For each of 9 crystals of space group P3m1 that contain carbon, the minimum optical phonon frequency, maximum zone-centre phonon frequency without LO shift and density given in the table were obtained from PET-OMat-S calculations carried out with UPET.

```
crystal	min. optical phonon at Γ (cm⁻¹)	max. phonon at Γ, no LO shift (cm⁻¹)	density (g/cm³)
ZrTi2CN2	146.1	620.7	5.9
Zr4Nb2C3N3	84.8	611.0	7.2
SnC7	67.8	1193.6	5.1
TiTa3C2	55.3	629.3	12.4
VSi2SnC2	51.1	796.2	5.0
ZrSi2Ge2C	-27.5	687.8	5.0
Hf5TaC4	-33.4	615.4	12.4
Ti2Sn2Pb3C3	-40.4	601.6	7.7
Zr3V3C4	-51.9	623.9	5.9
```

With a minimum optical phonon frequency of 146.1 cm⁻¹, ZrTi2CN2 stands at the top of the set. Zr3V3C4 stands at the bottom, with −51.9 cm⁻¹. For the crystals listed, minimum optical phonon frequency and maximum zone-centre phonon frequency without LO shift appear to be unrelated, at least in any clear way.

As is customary, the table reports imaginary phonon frequencies as negative values. A structure with one or more of these is not stable in the form given. It should be kept in mind that such calculations do not show whether every one of these crystals can be synthesised. Some are known only on paper.